The table below lists the work function, surface energy, band gap and density of states near the Fermi level of 6 films that contain indium, all calculated with r2SCAN in GPAW 26.7.0.

| crystal | crystal structure | film | work function (eV) | surface energy (J/m²) | band gap (eV) | DOS within 0.2 eV of the Fermi level (states/eV per atom) |
|---|---|---|---|---|---|---|
| In2TeSe(11-20) | R-3m | 6.4 Å | 4.617 | 0.33 | 0.00 | 0.387 |
| Li2InNi(110) | F-43m | 10.8 Å | 3.839 | 0.94 | 0.00 | 0.451 |
| InPt3(311) | Cu3Au type | 3.6 Å | 4.808 | 1.57 | 0.00 | 0.663 |
| InAg3(10-10) | P-3m1 | 10.4 Å | 4.135 | 0.52 | 0.00 | 0.285 |
| InNiAg(11-20) | P3m1 | 8.9 Å | 4.457 | 0.92 | 0.00 | 0.489 |
| Cr2In(110) | I4/mmm | 10.6 Å | 4.676 | 1.58 | 0.00 | 0.847 |

Of all the crystals in the table, Cr2In(110) has the highest surface energy, 1.58 J/m², and In2TeSe(11-20) the lowest, 0.33 J/m². In most of the table, the density of states near the Fermi level grows with the surface energy, so that a higher surface energy tends to come with a higher density of states near the Fermi level. One exception: Li2InNi(110) has a higher surface energy than InNiAg(11-20) (0.94 J/m² against 0.92 J/m²), while its density of states near the Fermi level is lower (0.451 states/eV per atom against 0.489 states/eV per atom).